What follows are the calculated elastic constant C33, elastic constant C11, minimum optical phonon frequency and elastic constant C44 of 15 crystals of four elements. The method was MACE-MPA-0, and the program was MACE.

| crystal | structure | C33 (GPa) | C11 (GPa) | min. optical phonon at Γ (cm⁻¹) | C44 (GPa) |
|---|---|---|---|---|---|
| TiTaNbIr9 | P4mm | 571.7 | 581.7 | 81.6 | 222.50 |
| HfTi4Cr2N7 | R3m | 351.7 | 398.1 | 72.7 | 137.56 |
| HfW2CN2 | P-3m1 | 332.3 | 401.6 | 54.9 | 72.45 |
| HfAlWC | R3m | 329.8 | 298.8 | 110.6 | 61.92 |
| Ba2Hf3PbO9 | P4/mmm | 306.6 | 306.6 | -74.3 | 83.31 |
| Co3W3SiGe2 | P-6 | 283.0 | 339.1 | 55.0 | 127.42 |
| Ba3ZrRu2O9 | P-3m1 | 256.6 | 250.8 | 94.2 | 67.17 |
| ScHf4AlN2 | P-6m2 | 232.3 | 250.9 | 43.0 | 67.14 |
| Ga2InBiO6 | P-3m1 | 225.4 | 213.8 | 62.7 | 89.65 |
| Ti4In2SiO | P-3m1 | 185.1 | 123.6 | 56.5 | 66.07 |
| InAgAuPd | R-3m | 177.7 | 152.4 | 35.6 | 12.26 |
| LaSc2AlO6 | R32 | 177.3 | 255.9 | -175.8 | 37.98 |
| Sr2LaRuO6 | R-3 | 160.0 | 197.9 | 90.8 | 30.24 |
| AlGaTlP3 | P3m1 | 148.4 | 122.4 | 48.1 | 23.39 |
| KLiBi2O6 | R3 | 106.2 | 120.7 | 87.5 | 37.27 |

At the top of the minimum optical phonon frequency scale sits HfAlWC, with 110.6 cm⁻¹. At the bottom sits LaSc2AlO6, with -175.8 cm⁻¹. There is no clear link between the minimum optical phonon frequency and the elastic constant C33 in these crystals.

In the table, a negative frequency stands for an imaginary one. An imaginary frequency means the structure is not stable in this form. These results say nothing about whether each crystal can be made. Some of them are purely theoretical.